Minimum direct gaps of crystals of space group R32

For 10 crystals of space group R32, minimum direct gaps were calculated with rSCAN, using GPAW. The table gives the results. All crystals were relaxed with PBEsol first. No calculation went into the mean atomic mass. It is taken from the formula.

```
crystal    mean atomic mass (u)  minimum direct gap (eV)
ScInO3                    41.55                     3.73
BaHfAl2O6                 46.58                     3.78
GaInO3                    46.51                     2.44
YAl2GaO6                  30.86                     3.33
CrFeO3                    31.17                     1.17
LiP2HO6                   16.59                     3.91
KP2HO6                    19.80                     0.87
BaAl2SnO6                 40.60                     0.79
LaYAl2O6                  37.78                     5.18
YAl2InO6                  35.37                     2.96
```

The minimum direct gap ranges from 0.79 eV for BaAl2SnO6 to 5.18 eV for LaYAl2O6. Here the mean atomic mass varies without a clear connection to the minimum direct gap. Of the crystals listed, 3 contain yttrium. For them the minimum direct gap averages 3.82 eV. The remaining crystals average 2.38 eV.